We compute the formation energy, Fermi velocity and mean nearest-neighbour distance of 11 crystals of space group P3m1 with PBE, using SIESTA 5.4.2, and collect the results in the table below. The mean atomic mass column reflects the composition only and is not a result of the calculations.

| crystal | formation energy (eV/atom) | mean Fermi velocity (×10⁵ m/s) | mean nearest-neighbour distance (Å) | mean atomic mass (u) |
|---|---|---|---|---|
| GaAgO2 | −0.93 | 1.26 | 1.9701 | 52.4 |
| ZnCuO2 | −0.93 | 2.05 | 1.9699 | 40.2 |
| V2GeSn | 0.39 | 2.93 | 2.5564 | 73.3 |
| Mo2GeSn | 0.49 | 3.62 | 2.6460 | 95.8 |
| NiPdTeSe | −0.16 | 4.16 | 2.6439 | 92.9 |
| MnCuPt | −0.05 | 4.21 | 2.6288 | 104.5 |
| HfMoN | −0.90 | 5.52 | 2.1722 | 96.1 |
| GaSnPbH | 0.17 | 5.71 | 2.2092 | 99.2 |
| Hg2PBr | −0.30 | 6.08 | 2.6891 | 128.0 |
| TaWC | −0.38 | 6.61 | 2.1562 | 125.6 |
| NiAuSnBi | 0.00 | 6.85 | 2.6965 | 145.8 |

A higher formation energy mostly goes with a larger mean nearest-neighbour distance in this set. Compared with Hg2PBr, V2GeSn has a higher formation energy (0.39 eV/atom against −0.30 eV/atom), yet a smaller mean nearest-neighbour distance (2.5564 Å against 2.6891 Å), contrary to the trend. Calculations of this kind leave open whether each of these crystals can be synthesised. Some of them exist only as computed structures.